In this section we turn to 9 crystals of three elements, whose volume per atom and density were calculated with PBE using VASP and are set out in the table below. The mean atomic mass in the table is not a result of the calculations but follows directly from the chemical formula.

| crystal | structure | volume per atom (Å³) | density (g/cm³) | mean atomic mass (u) |
|---|---|---|---|---|
| LiGeN | I4mm | 18.6 | 2.8 | 31 |
| Li3FeSb | Pm-3m | 25.3 | 2.6 | 40 |
| TiPdSe4 | P4mm | 35.6 | 3.7 | 78 |
| TiInSe3 | cubic perovskite | 25.5 | 5.2 | 80 |
| Ga2SbAs | P-4m2 | 26.9 | 5.2 | 84 |
| LiTaBr4 | P6/mmm | 24.6 | 5.7 | 85 |
| Rb4BaSe3 | I4/mcm | 37.1 | 4.0 | 90 |
| PrYSe3 | P1 | 36.2 | 4.3 | 93 |
| Cd2TeSe5 | I4/mmm | 24.5 | 6.3 | 93 |

A tendency can be seen between the two properties, in that a higher mean atomic mass usually comes with a higher density. A departure from this tendency is seen for Rb4BaSe3 and TiInSe3. Of the two, Rb4BaSe3 has the higher mean atomic mass, 90 u compared with 80 u, whereas its density, 4.0 g/cm³, is lower than the 5.2 g/cm³ of TiInSe3.

Although the atoms of Rb4BaSe3 are heavier, Rb4BaSe3 is the less dense of the two, because those atoms take up more room: the volume per atom is 37.1 Å³ for Rb4BaSe3 against 25.5 Å³ for TiInSe3. Since density is the mean atomic mass divided by the volume per atom, this larger volume accounts for the result entirely. Among the 3 crystals that contain lithium, the density is 3.7 g/cm³ on average, while the remaining crystals give a mean of 4.8 g/cm³.